# Calculated mean nearest-neighbour distance, surface energy and work function of films with (10-10) faces

This section records the mean nearest-neighbour distance, surface energy and work function calculated for 17 films with (10-10) faces. All values came from PBE calculations carried out in VASP 6.6.1.

| crystal | crystal structure | film | mean nearest-neighbour distance (Å) | surface energy (J/m²) | work function (eV) |
|---|---|---|---|---|---|
| Na2MgPb(10-10) | P6_3/mmc | 13.4 Å | 3.1083 | 0.6 | 3.19 |
| VP(10-10) | NiAs type | 13.6 Å | 2.3611 | 1.6 | 4.77 |
| Al(10-10) | hcp | 14.8 Å | 2.8431 | 0.8 | 4.24 |
| NiPt(10-10) | R-3m | 5.5 Å | 2.5352 | 1.9 | 5.10 |
| HfSi(10-10) | NiAs type | 13.0 Å | 2.6836 | 1.3 | 4.48 |
| NiCuTe2(10-10) | P-3m1 | 7.2 Å | 2.5885 | 0.4 | 4.69 |
| Sc(10-10) | hcp | 14.4 Å | 3.1689 | 1.2 | 3.53 |
| PtTe2(10-10) | CdI2 type | 10.5 Å | 2.6747 | 0.5 | 4.86 |
| Zr3CN2(10-10) | P-3m1 | 8.5 Å | 2.1561 | 2.6 | 3.62 |
| HfTi2N3(10-10) | P-3m1 | 5.4 Å | 1.9587 | 2.6 | 4.11 |
| Mg5Au(10-10) | R32 | 6.2 Å | 2.7746 | 0.7 | 3.49 |
| CoPt(10-10) | R-3m | 3.9 Å | 2.4880 | 1.9 | 5.12 |
| NiPtTe2(10-10) | P-3m1 | 7.2 Å | 2.6695 | 0.3 | 4.54 |
| YRe2(10-10) | P6_3/mmc | 4.7 Å | 2.6397 | 2.1 | 3.12 |
| CrGeTe2(10-10) | P-3m1 | 10.8 Å | 2.8255 | 0.3 | 4.35 |
| TaN(10-10) | NiAs type | 5.1 Å | 2.1422 | 2.1 | 4.46 |
| FePd(10-10) | R-3m | 5.5 Å | 2.5332 | 1.6 | 4.45 |

The largest mean nearest-neighbour distance in the table was that of Sc(10-10) (3.1689 Å), and the smallest was that of HfTi2N3(10-10) (1.9587 Å). The table showed a tendency for the surface energy to be lower in crystals where the mean nearest-neighbour distance was larger. One exception was Sc(10-10), whose mean nearest-neighbour distance of 3.1689 Å was larger than the 2.6695 Å of NiPtTe2(10-10), while its surface energy, 1.2 J/m², was higher than that of NiPtTe2(10-10), 0.3 J/m².